# Crystals that contain molybdenum: density and volume per atom

The density and volume per atom given here for 9 crystals that contain molybdenum are computed values. They come from r2SCAN+D3(BJ) calculations carried out with VASP 6.6.1. The mean atomic mass is given for reference. It is obtained from the formula, not from the calculations.

| crystal | structure | density (g/cm³) | volume per atom (Å³) | mean atomic mass (u) |
|---|---|---|---|---|
| NbMoS4 | P-3m1 | 4.71 | 18.62 | 52.8 |
| MoS2 | P2_1/m | 4.88 | 18.15 | 53.4 |
| NbMoSeS3 | P3m1 | 5.24 | 19.22 | 60.7 |
| WMoS4 | Cm | 6.31 | 17.89 | 68.0 |
| TaMo3Se3S5 | P3m1 | 6.24 | 19.21 | 72.2 |
| Hf2WMoSe3S5 | Pm | 6.86 | 20.85 | 86.2 |
| Re2Mo2Te5S3 | Pm | 7.86 | 22.87 | 108.2 |
| W3MoTe2Se6 | Pmm2 | 8.73 | 21.81 | 114.7 |
| PtMoTe2Se2 | P3m1 | 8.38 | 23.26 | 117.4 |

The volume per atom of PtMoTe2Se2 is the largest in this set, at 23.26 Å³. At the other end, WMoS4 has a volume per atom of 17.89 Å³. Crystals with a larger volume per atom tend to have a higher mean atomic mass. The trend is not strict. An example against the trend is NbMoS4. Its volume per atom of 18.62 Å³ exceeds the 17.89 Å³ of WMoS4. Its mean atomic mass of 52.8 u is nonetheless lower than that of WMoS4, which is 68.0 u. The mean volume per atom is 22.65 Å³ for the 3 crystals that contain tellurium. It is 18.99 Å³ for all other crystals listed.